Calculated maximum shift of a host atom and defect formation energy for point defects in crystals that contain gallium

Calculations with PBE in GPAW were carried out for 15 point defects in crystals that contain gallium. The table lists the resulting maximum shift of a host atom and defect formation energy.

```
crystal,crystal structure,defect,max. shift of a host atom (Å),defect formation energy (eV)
GaB2As3,Imm2,"As vacancy (3-fold site), cell of 29 atoms",2.56,2.1
TiZnGa2,P4/mmm,"Ti vacancy, cell of 31 atoms",0.07,1.6
AlGa4As5,I-4,"Al-on-As antisite (next to 1 Al and 3 Ga), cell of 30 atoms",0.10,2.8
Al3Ga5As8,P3m1,"As-on-Ga antisite (site 2 of 5), cell of 48 atoms",0.19,1.8
GaInS2,–,"Ga vacancy, sheet, cell of 35 atoms",1.32,2.6
Sr2GaIn2Pb,P3m1,"In vacancy (next to 3 Pb), cell of 23 atoms",0.44,0.3
Ga7Te10,R32,"Te vacancy (site 1 of 5), cell of 33 atoms",1.26,1.6
GaInSbAs,R3m,"Sb interstitial, cell of 29 atoms",2.08,1.9
Sc2GaBi3,P-6m2,"Bi vacancy (6-fold site), cell of 23 atoms",0.14,2.4
Al2GaInSe4,–,"Se vacancy (next to 2 Al and 1 Ga), sheet, cell of 31 atoms",0.43,3.2
Ga3AlAs4,Pm,"Li interstitial, cell of 33 atoms",0.12,0.2
Ga2SbAs,P3m1,"Ga vacancy (next to 1 As and 3 Sb), cell of 35 atoms",0.39,1.7
Ga2SeS,–,"Ga-on-Se antisite, sheet, cell of 36 atoms",0.22,3.2
AlGa5As6,P3m1,"As-on-Ga antisite (site 5 of 5), cell of 36 atoms",0.18,1.8
GaAlAs2,P-4m2,"As vacancy, cell of 31 atoms",0.38,3.6
```

The defect formation energy and the maximum shift of a host atom appeared unrelated for this set.

Defect energies were computed for neutral defects, with atoms exchanged against the pure elements.